We start with 15 crystals of two elements. Their Fermi velocities were calculated with PW91 in Elk, and the table shows the results. Before these calculations, the structures had been relaxed with another method, PBEsol. The mean atomic mass, by contrast, is not a result of the calculations. It can be found from the formula.

```
crystal     structure  mean Fermi velocity (×10⁵ m/s)  mean atomic mass (u)
GaSb             Immm                            12.1                    96
ZrN         rock salt                            10.3                    53
LiAu             R-3m                             9.9                   102
ScSb        rock salt                             6.8                    83
NiSi2        fluorite                             6.7                    38
TaB              Cmcm                             6.6                    96
YB2            P6/mmm                             6.0                    37
NbMo             R-3m                             5.9                    94
Ta2C        CdI2 type                             4.5                   125
NbIr             Pmma                             4.2                   143
TiAg           P4/nmm                             3.9                    78
NbCo        CsCl type                             3.5                    76
CoSe        NiAs type                             3.2                    69
Nb2C        CdI2 type                             3.1                    66
V2Ni     antifluorite                             2.4                    54
```

At one end of the range is GaSb, whose Fermi velocity is highest in the table at 12.1 ×10⁵ m/s, and at the other end is V2Ni, whose Fermi velocity is lowest, at 2.4 ×10⁵ m/s. There is no obvious tendency connecting Fermi velocity and mean atomic mass in this table, so one cannot be used to guess the other. Compare YB2 and NbMo. Their Fermi velocity is very similar, 6.0 ×10⁵ m/s against 5.9 ×10⁵ m/s, while the mean atomic mass is 37 u for YB2 and 94 u for NbMo.